Using VASP with PBE, we calculated the distance to the site's neighbours and density of states near the Fermi level of 11 point defects in crystals that contain tantalum. The table summarizes the values.

| crystal | crystal structure | defect | mean distance to neighbours (Å) | DOS within 0.4 eV of the Fermi level (states/eV per atom) |
|---|---|---|---|---|
| HfTaSi | Fmmm | 12.5% Nb | 3.10 | 0.54 |
| Ta3Al5 | Pmmm | 8.33% Zr, +1.2% biaxial strain in the (010) plane | 2.91 | 0.48 |
| TaMo2N3 | Pmm2 | 25% Nb | 2.21 | 0.45 |
| Ta4VC5 | R-3m | 6.67% P | 2.45 | 0.41 |
| TaS2 | – | 14.3% In, sheet | 2.60 | 0.37 |
| Ti3Ta3Al2C4 | P3m1 | Ge-doped, cell of 48 atoms | 2.97 | 0.33 |
| Ta3NbC4 | Cmmm | P-doped, cell of 32 atoms | 2.43 | 0.33 |
| TaNbAl6 | P4/mmm | 16.7% Zn | 2.82 | 0.30 |
| TiTaNbAl9 | Fmm2 | 3.7% In | 2.89 | 0.28 |
| TiTaAl6 | P4/mmm | W-doped, +1% biaxial strain in the (001) plane, cell of 32 atoms | 2.83 | 0.28 |
| TaNb2N3 | Pmn2_1 | 8.33% S | 2.35 | 0.12 |

The density of states near the Fermi level does not follow the distance to the site's neighbours in any clear way across this set. Of the crystals in the table, HfTaSi with 12.5% Nb has the largest distance to the site's neighbours, at 3.10 Å, and TaMo2N3 with 25% Nb has the smallest, at 2.21 Å.